# Crystals that contain manganese: calculated degree of spin polarisation near the Fermi level, maximum atomic spin moment and density of states near the Fermi level

The following table reports calculated degree of spin polarisation near the Fermi level, maximum atomic spin moment and density of states near the Fermi level for 16 crystals that contain manganese, obtained with AM05 in VASP. Structural relaxation had been carried out separately with PBE before the properties were computed. The mean atomic mass listed in the table is not a calculated quantity but follows directly from the chemical formula.

```json
[
  {"crystal": "MnBiSO2", "structure": "P4mm", "mean atomic mass (u)": 66, "degree of spin polarisation (%)": 100.00, "max. spin moment of an atom (μB)": 3.6, "DOS within 0.2 eV of the Fermi level (states/eV per atom)": 0.15},
  {"crystal": "Mn2CoSnO6", "structure": "R3", "mean atomic mass (u)": 38, "degree of spin polarisation (%)": 99.47, "max. spin moment of an atom (μB)": 4.0, "DOS within 0.2 eV of the Fermi level (states/eV per atom)": 0.42},
  {"crystal": "NaLiMn2S4", "structure": "Pmm2", "mean atomic mass (u)": 34, "degree of spin polarisation (%)": 58.83, "max. spin moment of an atom (μB)": 3.8, "DOS within 0.2 eV of the Fermi level (states/eV per atom)": 0.45},
  {"crystal": "ZrMn2", "structure": "cubic Laves", "mean atomic mass (u)": 67, "degree of spin polarisation (%)": 41.24, "max. spin moment of an atom (μB)": 0.9, "DOS within 0.2 eV of the Fermi level (states/eV per atom)": 1.14},
  {"crystal": "MnSi", "structure": "P2_13", "mean atomic mass (u)": 42, "degree of spin polarisation (%)": 39.91, "max. spin moment of an atom (μB)": 1.0, "DOS within 0.2 eV of the Fermi level (states/eV per atom)": 0.70},
  {"crystal": "Mn6GaInC2", "structure": "P4/mmm", "mean atomic mass (u)": 54, "degree of spin polarisation (%)": 35.83, "max. spin moment of an atom (μB)": 2.5, "DOS within 0.2 eV of the Fermi level (states/eV per atom)": 0.86},
  {"crystal": "HfMnP", "structure": "P4/nmm", "mean atomic mass (u)": 88, "degree of spin polarisation (%)": 32.68, "max. spin moment of an atom (μB)": 1.8, "DOS within 0.2 eV of the Fermi level (states/eV per atom)": 0.47},
  {"crystal": "VMnP", "structure": "P4/nmm", "mean atomic mass (u)": 46, "degree of spin polarisation (%)": 27.94, "max. spin moment of an atom (μB)": 1.4, "DOS within 0.2 eV of the Fermi level (states/eV per atom)": 0.82},
  {"crystal": "MnCoTe2S2", "structure": "Pm", "mean atomic mass (u)": 72, "degree of spin polarisation (%)": 19.57, "max. spin moment of an atom (μB)": 2.2, "DOS within 0.2 eV of the Fermi level (states/eV per atom)": 0.71},
  {"crystal": "MnCrSb2", "structure": "P-3m1", "mean atomic mass (u)": 88, "degree of spin polarisation (%)": 6.79, "max. spin moment of an atom (μB)": 3.0, "DOS within 0.2 eV of the Fermi level (states/eV per atom)": 0.62},
  {"crystal": "MnGaNi2", "structure": "I4/mmm", "mean atomic mass (u)": 61, "degree of spin polarisation (%)": 5.92, "max. spin moment of an atom (μB)": 3.3, "DOS within 0.2 eV of the Fermi level (states/eV per atom)": 0.52},
  {"crystal": "MnCrO2", "structure": "I4_1/amd", "mean atomic mass (u)": 35, "degree of spin polarisation (%)": 4.32, "max. spin moment of an atom (μB)": 4.2, "DOS within 0.2 eV of the Fermi level (states/eV per atom)": 0.33},
  {"crystal": "LaMnTlMoO6", "structure": "F-43m", "mean atomic mass (u)": 59, "degree of spin polarisation (%)": 3.67, "max. spin moment of an atom (μB)": 3.6, "DOS within 0.2 eV of the Fermi level (states/eV per atom)": 0.36},
  {"crystal": "Mn3Fe3Sn2", "structure": "P-6m2", "mean atomic mass (u)": 71, "degree of spin polarisation (%)": 2.49, "max. spin moment of an atom (μB)": 2.1, "DOS within 0.2 eV of the Fermi level (states/eV per atom)": 0.96},
  {"crystal": "TaMnP", "structure": "P4/nmm", "mean atomic mass (u)": 89, "degree of spin polarisation (%)": 1.91, "max. spin moment of an atom (μB)": 1.6, "DOS within 0.2 eV of the Fermi level (states/eV per atom)": 0.57},
  {"crystal": "MnNiO2", "structure": "I4_1/amd", "mean atomic mass (u)": 36, "degree of spin polarisation (%)": 0.83, "max. spin moment of an atom (μB)": 4.1, "DOS within 0.2 eV of the Fermi level (states/eV per atom)": 0.67}
]
```

The largest maximum atomic spin moment in the table belongs to MnCrO2 (4.2 μB) and the smallest maximum atomic spin moment to ZrMn2 (0.9 μB). In general, the density of states near the Fermi level decreases as the maximum atomic spin moment increases, so that a larger maximum atomic spin moment mostly goes with a lower density of states near the Fermi level. Comparing Mn6GaInC2 and TaMnP shows a deviation from this behaviour, since Mn6GaInC2 combines a larger maximum atomic spin moment (2.5 μB against 1.6 μB) with a density of states near the Fermi level that is higher (0.86 states/eV per atom against 0.57 states/eV per atom). A mean maximum atomic spin moment of 3.9 μB is found for the 5 crystals that contain oxygen, and one of 2.1 μB for all others.